The table holds calculated distance to the site's neighbours and change in volume per atom for 11 point defects in crystals that contain phosphorus. All runs used PET-OMAD-S in UPET.

```
crystal    crystal structure                                              defect  mean distance to neighbours (Å)  change in volume (%)
In2PTe                  R-3m                          Cl-doped, cell of 28 atoms                            3.019                   2.2
AlGa3P4                   Cm                          Si-doped, cell of 32 atoms                            2.371                   0.7
GaInSbP                 P3m1                          Ge-doped, cell of 36 atoms                            2.543                  -0.8
Al2GaInP4                 Pm                                            12.5% Ge                            2.456                   1.6
Li2CuP              P6_3/mmc                          Cd-doped, cell of 32 atoms                            2.715                   1.9
AlInP2                  P3m1                          Ga-doped, cell of 36 atoms                            2.400                   0.0
Al2PN                    R3m                           S-doped, cell of 28 atoms                            2.305                  -0.1
AlGaIn2P4                 Cm                                             12.5% C                            2.126                  -6.3
In2SbP                   R3m                                             14.3% S                            2.710                   0.8
GaAlP2                  P3m1                           N-doped, cell of 36 atoms                            2.043                  -2.9
Al2BiP                  R-3m  5.56% Hf, −1.2% biaxial strain in the (0001) plane                            2.556                   0.4
```

I see a tendency for a larger change in volume per atom to go with a larger distance to the site's neighbours. It is not without exceptions. Si-doped AlGa3P4 and Ge-doped GaInSbP do not fit the tendency. With 0.7 % against -0.8 %, Si-doped AlGa3P4 has the larger change in volume per atom, while its distance to the site's neighbours of 2.371 Å is smaller than the 2.543 Å of Ge-doped GaInSbP.